Calculated minimum optical phonon frequency, Young's modulus and bulk modulus for 18 crystals of three elements. Method: EAM. Code: LAMMPS.

| crystal | structure | min. optical phonon at Γ (cm⁻¹) | Young's modulus (GPa) | bulk modulus (GPa) |
|---|---|---|---|---|
| TaAgW2 | Cmm2 | 48 | 204 | 194 |
| FeNi9Pt2 | Cmmm | 64 | 192 | 196 |
| Co2Ni2Cu | R-3m | 78 | 187 | 165 |
| TiTaNi4 | F-43m | 83 | 185 | 165 |
| NiPdPt2 | Pmmm | 72 | 173 | 248 |
| Fe2Ni5Pt | Cmmm | 104 | 169 | 177 |
| FePd6Pt | Cmcm | 80 | 164 | 197 |
| CoCuPt2 | P2/m | 72 | 162 | 213 |
| FeCoPd2 | P4/mmm | 136 | 160 | 186 |
| Co2NiPt | C2/m | 105 | 156 | 194 |
| Fe4Ni7Pt5 | P-4m2 | 55 | 149 | 192 |
| Fe3CoNi2 | P3m1 | 125 | 134 | 150 |
| Fe3Ni2Pt | Cmmm | 124 | 124 | 160 |
| Fe2Co2Pt | R3m | 52 | 123 | 157 |
| Co2NiAg | I4/mmm | 139 | 114 | 147 |
| NiAg2Pd | Pmmm | 78 | 113 | 143 |
| CoCu2Ag | R3m | 60 | 91 | 128 |
| AlCuAg | Imma | −80 | 75 | 101 |

Where the bulk modulus is higher, the Young's modulus is mostly higher as well. Compare CoCuPt2 and Co2Ni2Cu. CoCuPt2 has the higher bulk modulus, 213 GPa against 165 GPa. But its Young's modulus is lower, 162 GPa against 187 GPa. The bulk modulus of NiPdPt2 is the highest here, 248 GPa. That of AlCuAg is the lowest, 101 GPa. TaAgW2 and Fe4Ni7Pt5 have nearly the same bulk modulus (194 GPa and 192 GPa). Their Young's moduli differ clearly: 204 GPa and 149 GPa. The table lists some phonon frequencies as negative. These are imaginary frequencies. They show that this form of the structure is not stable.